# Crystals that contain tungsten and their calculated elastic constant C33 and transverse speed of sound

The following table summarises the elastic constant C33 and transverse speed of sound obtained so far for 6 crystals that contain tungsten. Every value comes from a calculation with PBE, run in the unnamed code.

\begin{tabular}{lrr}
\hline
crystal & C33 (GPa) & transverse speed of sound (km/s) \\
\hline
HfWSi2 (P-6m2) & 286.0 & 2.7 \\
AlW3C2 (P6\_3/mmc) & 378.1 & 2.8 \\
WSi2 (I4/mmm) & 530.3 & 4.4 \\
W2SiC (P4/mmm) & 486.7 & 2.4 \\
WO3 (P6/mmm) & 561.1 & 4.2 \\
WMoN2 (P3m1) & 624.6 & 2.6 \\
\hline
\end{tabular}

We see no clear relation between the elastic constant C33 and the transverse speed of sound in this table. Among these crystals, WMoN2 has the highest elastic constant C33, at 624.6 GPa, while HfWSi2 has the lowest, at 286.0 GPa.